For 17 crystals of space group P-3m1, the mean nearest-neighbour distance and density were calculated with LDA using GPAW, and the values are given below. It should be kept in mind that the mean atomic mass is given by the formula alone.

| crystal | mean nearest-neighbour distance (Å) | mean atomic mass (u) | density (g/cm³) |
|---|---|---|---|
| LaSc2BiO6 | 2.10 | 53.38 | 6.24 |
| Ti2Nb4C3 | 2.14 | 55.93 | 7.09 |
| SrAl2C2 | 2.21 | 33.12 | 4.03 |
| Y2O3 | 2.23 | 45.16 | 5.87 |
| ReSeS | 2.41 | 99.08 | 9.42 |
| ZnPtSi2 | 2.46 | 79.16 | 8.22 |
| TiAl3Ni2 | 2.47 | 41.03 | 5.27 |
| Ga2Ge2S5 | 2.48 | 49.45 | 4.51 |
| HfMoP2 | 2.48 | 84.10 | 9.11 |
| MoTeS | 2.49 | 85.20 | 7.00 |
| Hf3Se2S4 | 2.54 | 91.29 | 7.06 |
| Ta3SiGe2 | 2.54 | 119.37 | 11.75 |
| CuPtSn2 | 2.63 | 124.01 | 11.07 |
| ZrSnSe4 | 2.67 | 87.64 | 6.08 |
| BaMg2P2 | 2.72 | 49.58 | 3.44 |
| AlAuTe2 | 2.85 | 119.79 | 8.55 |
| HgPb2Te3 | 3.09 | 166.30 | 9.18 |

The density ranges from 3.44 g/cm³ for BaMg2P2 to 11.75 g/cm³ for Ta3SiGe2. A tendency is seen for the density to rise with the mean atomic mass: a higher mean atomic mass mostly goes with a higher density. An exception is found in ZrSnSe4 and Ti2Nb4C3: the mean atomic mass of ZrSnSe4 is higher (87.64 u against 55.93 u), yet its density is lower (6.08 g/cm³ against 7.09 g/cm³). The lower density of ZrSnSe4 compared with Ti2Nb4C3 is accounted for by its volume per atom of 23.93 Å³, against 13.10 Å³. As density is mean atomic mass over volume per atom, this difference in volume more than offsets the heavier atoms of ZrSnSe4. A further exception is found for Hf3Se2S4 and HfMoP2: the mean atomic mass of Hf3Se2S4 is higher (91.29 u against 84.10 u), yet its density is lower (7.06 g/cm³ against 9.11 g/cm³). The atoms of Hf3Se2S4 take up more room than those of HfMoP2, with a volume per atom of 21.48 Å³ against 15.33 Å³. This is why Hf3Se2S4 is the less dense of the two even though its atoms are heavier, density being the mean atomic mass divided by the volume per atom.